Table of volume per atom and band gap for crystals that contain indium

Here are 18 crystals that contain indium with their volume per atom and band gap. The values come from rev-vdW-DF2 calculations run in CP2K. The mean atomic mass column isn't a calculated result. It follows directly from the formula.

| crystal | structure | volume per atom (Å³) | band gap (eV) | mean atomic mass (u) |
|---|---|---|---|---|
| AlGa2In3N6 | Cm | 13.67 | 0.496 | 50 |
| ScAl4InN6 | Cm | 11.92 | 2.756 | 29 |
| InS | P6_3/mmc | 26.98 | 0.547 | 73 |
| In4Se3S | P3m1 | 29.44 | 0.232 | 91 |
| InAgAu2Sn4 | P2/m | 25.69 | 0.000 | 136 |
| AlIn3Sb2N2 | Cmm2 | 22.96 | 0.000 | 80 |
| Nb6InPb | Pm-3 | 19.25 | 0.000 | 110 |
| Al5InAs6 | P3m1 | 24.44 | 0.873 | 58 |
| GaInN2 | I-42d | 13.80 | 0.231 | 53 |
| Al5InN6 | P3m1 | 11.45 | 1.381 | 28 |
| InSe | C2/m | 27.26 | 0.592 | 97 |
| In2TeS | Ima2 | 29.75 | 0.000 | 97 |
| InN | WC type | 13.66 | 0.000 | 64 |
| In2Sb2Te3Se3 | Cm | 29.92 | 0.188 | 109 |
| ScInN2 | P4/mmm | 12.28 | 0.339 | 47 |
| InCl | I4/mmm | 33.90 | 1.572 | 75 |
| InSn | CsCl type | 28.42 | 0.000 | 117 |
| Al5InP6 | P3m1 | 21.69 | 1.381 | 36 |

The 6 crystals that contain aluminium have a mean band gap of 1.148 eV, the others one of 0.308 eV. As a rule, though with exceptions, the mean atomic mass is lower where the band gap is larger. This does not hold for InCl and ScInN2, though: the band gap of InCl is larger (1.572 eV compared with 0.339 eV), yet its mean atomic mass is higher than that of ScInN2 (75 u compared with 47 u).